## Elastic constant C44, minimum optical phonon frequency and transverse speed of sound of crystals with the half-Heusler structure that contain tin

For 8 crystals with the half-Heusler structure that contain tin, the elastic constant C44, minimum optical phonon frequency and transverse speed of sound were calculated at the PBEsol level using VASP. The results are collected in the following table. Note on the columns: the mean atomic mass is obtained from the formula, not from the calculations.

```
crystal  C44 (GPa)  min. optical phonon at Γ (cm⁻¹)  transverse speed of sound (km/s)  mean atomic mass (u)
ZrNiSn       72.11                            198.8                               3.2                  89.5
VCoSn        46.78                            228.5                               2.7                  76.2
TiPdSn       62.16                            193.5                               2.6                  91.0
ScPdSn       32.98                            154.4                               2.2                  90.0
CePdSn       28.06                            119.8                               2.0                 121.8
LuAuSn       53.79                            132.1                               2.0                 163.5
YPdSn        23.00                            128.0                               2.0                 104.7
LuZnSn       21.73                            132.0                               1.7                 119.7
```

At one end of the minimum optical phonon frequency range stands VCoSn with 228.5 cm⁻¹. At the other end stands CePdSn with 119.8 cm⁻¹. In general, the higher the minimum optical phonon frequency, the higher the transverse speed of sound, although the trend is not strict. The trend does not hold for every pair. LuZnSn has the higher minimum optical phonon frequency (132.0 cm⁻¹ against 119.8 cm⁻¹), yet its transverse speed of sound is lower than that of CePdSn (1.7 km/s against 2.0 km/s).